Below are the lattice parameter a, elastic constant C11 and Poisson's ratio of 17 crystals of the Cu3Au type, obtained from PBE calculations in VASP 6.6.1.

```
crystal	a (Å)	C11 (GPa)	Poisson's ratio
Fe3Pt	3.736	185.21	0.4201
CoPd3	3.863	220.27	0.3292
InCu3	3.866	131.39	0.3550
NbRu3	3.893	384.88	0.2927
GaPt3	3.941	298.13	0.3359
PdPt3	3.957	287.08	0.3816
Pt3Pb	4.129	216.81	0.3812
LuGa3	4.219	117.01	0.2691
YAl3	4.259	153.17	0.1860
Mg3Sc	4.515	46.94	0.3326
ScZr3	4.532	111.71	0.3103
LuMg3	4.614	44.88	0.3355
LuIn3	4.617	82.04	0.3117
AuSn3	4.644	60.61	0.4587
LuTl3	4.756	55.46	0.3727
LaIn3	4.794	83.27	0.2646
La3Sn	5.045	66.05	0.2682
```

At the top of the elastic constant C11 scale stands NbRu3 with 384.88 GPa, at the bottom LuMg3 with 44.88 GPa. Crystals with a higher elastic constant C11 tend to have a smaller lattice parameter a. LaIn3 is an exception: its elastic constant C11 is higher than that of Mg3Sc (83.27 GPa against 46.94 GPa), yet its lattice parameter a is larger (4.794 Å against 4.515 Å). Comparing GaPt3 with Fe3Pt gives a further deviation, since GaPt3 combines the higher elastic constant C11 (298.13 GPa, against 185.21 GPa for Fe3Pt) with the larger lattice parameter a (3.941 Å, against 3.736 Å). Crystals that contain platinum, 4 in number, average 246.81 GPa in elastic constant C11, while the remainder average 119.82 GPa. Replacing one element by its heavier group neighbours lowers the elastic constant C11 at every step: LuGa3 117.01 GPa, LuIn3 82.04 GPa, LuTl3 55.46 GPa.